# Results for films with (001) faces: minimum direct gap and electron affinity

The table lists the minimum direct gap and electron affinity of 11 films with (001) faces, which we calculate with LDA in SIESTA 5.4.2. These calculations start from structures that we relax beforehand with r2SCAN.

```
crystal	crystal structure	film	minimum direct gap (eV)	electron affinity (eV)
MgHf2O5(001)	Cmcm	10.4 Å	4.024	1.82
YNbO4(001)	P2/c	7.9 Å	3.560	3.84
KTcO4(001)	I4_1/a	12.6 Å	3.353	4.34
LiNbO3(001)	C2/c	19.6 Å	2.630	3.58
Na3SbS4(001)	I-43m	7.1 Å	2.134	4.20
Al4GeO8(001)	C2/m	22.7 Å	2.049	4.87
Si3Sn(001)	Cmcm	6.0 Å, H-capped	1.391	3.49
TiO2(001)	rutile	4.4 Å	1.364	4.10
Ge2SnO6(001)	C2/c	10.6 Å	1.160	6.25
MgTe(001)	rock salt	11.9 Å	0.964	4.55
In2O3(001)	C2/m	6.6 Å	0.872	6.15
```

Crystals with a larger minimum direct gap mostly have a smaller electron affinity. KTcO4(001) and Si3Sn(001) go against this tendency: KTcO4(001) has the larger minimum direct gap (3.353 eV against 1.391 eV), yet its electron affinity is larger, 4.34 eV against 3.49 eV. The comparison of Al4GeO8(001) with TiO2(001) gives a further exception. Although Al4GeO8(001) has the larger minimum direct gap, with 2.049 eV against 1.364 eV, its electron affinity (4.87 eV) is larger than the value for TiO2(001) (4.10 eV). Of all entries, Ge2SnO6(001) shows the largest electron affinity (6.25 eV) and MgHf2O5(001) the smallest electron affinity (1.82 eV).